This table holds 16 films that contain oxygen. Each row gives the surface energy and minimum direct gap, calculated with PBEsol in VASP.

\begin{tabular}{lrrrr}
\hline
crystal & crystal structure & film & surface energy (J/m²) & minimum direct gap (eV) \\
\hline
Y2O3(0001) & P-3m1 & 5.9 Å & 0.87 & 4.1 \\
HfTiO4(100) & I-4m2 & 3.9 Å & 0.74 & 4.0 \\
AlHO2(010) & Pnma & 7.1 Å & 1.84 & 3.9 \\
LiScO2(001) & P4\_12\_12 & 8.2 Å & 1.26 & 3.5 \\
TiO2(100) & I4\_1/amd & 3.8 Å & 0.58 & 3.1 \\
SiGeO4(100) & Pmn2\_1 & 5.6 Å & 1.23 & 2.8 \\
ZrHfO4(100) & Cmmm & 10.2 Å & 1.22 & 2.6 \\
MoPbO4(001) & I4\_1/a & 9.0 Å & 0.30 & 2.6 \\
SrSb2O6(10-11) & P-31m & 7.0 Å & 0.91 & 2.3 \\
CaSb2O6(11-20) & P-31m & 5.3 Å & 1.33 & 1.8 \\
ScInO3(11-20) & P3m1 & 10.1 Å & 1.50 & 1.8 \\
Mg2ZnCdO4(11-20) & P3m1 & 6.6 Å & 1.07 & 1.8 \\
LaCuTeO(100) & P4/nmm & 8.3 Å & 0.68 & 1.3 \\
InCuO2(11-20) & P3m1 & 3.4 Å & 0.56 & 1.0 \\
TiGeO4(010) & Cmmm & 9.6 Å & 1.14 & 0.7 \\
AlIn2Cu3O6(010) & C2/m & 14.2 Å & 1.09 & 0.4 \\
\hline
\end{tabular}

Compare the minimum direct gap with the surface energy. No clear trend links them in this set.